## Crystals of four elements: bulk modulus, elastic constant C44, elastic constant C11 and mean nearest-neighbour distance

Below are the bulk modulus, elastic constant C44, elastic constant C11 and mean nearest-neighbour distance of 8 crystals of four elements. All values come from SevenNet-l3i5+D3(BJ) calculations run in SevenNet.

```
crystal      structure  bulk modulus (GPa)  C44 (GPa)  C11 (GPa)  mean nearest-neighbour distance (Å)
K4TaSbO6            P3                42.8          6         84                                2.187
W2Mo2SeS7         P3m1                58.7          9        191                                2.418
MgCd3Te2Se2       P3m1                42.6         10         58                                2.698
RbHf2AlS6       P4/mmm                67.8         18        118                                2.500
ScInCdO4           R3m               137.7         26        198                                2.123
LiPbBO4            I-4                70.7         37        120                                1.637
La2YScO6            R3               122.3         55        253                                2.184
Mg2TiSiO6           R3               187.5         82        363                                1.863
```

The largest mean nearest-neighbour distance in the table belongs to MgCd3Te2Se2, at 2.698 Å, and the smallest to LiPbBO4, at 1.637 Å. Crystals with a larger mean nearest-neighbour distance mostly have a lower bulk modulus, though not in every case. The trend does not hold for RbHf2AlS6 and K4TaSbO6. Although RbHf2AlS6 has the larger mean nearest-neighbour distance (2.500 Å against 2.187 Å), its bulk modulus is higher: 67.8 GPa against 42.8 GPa.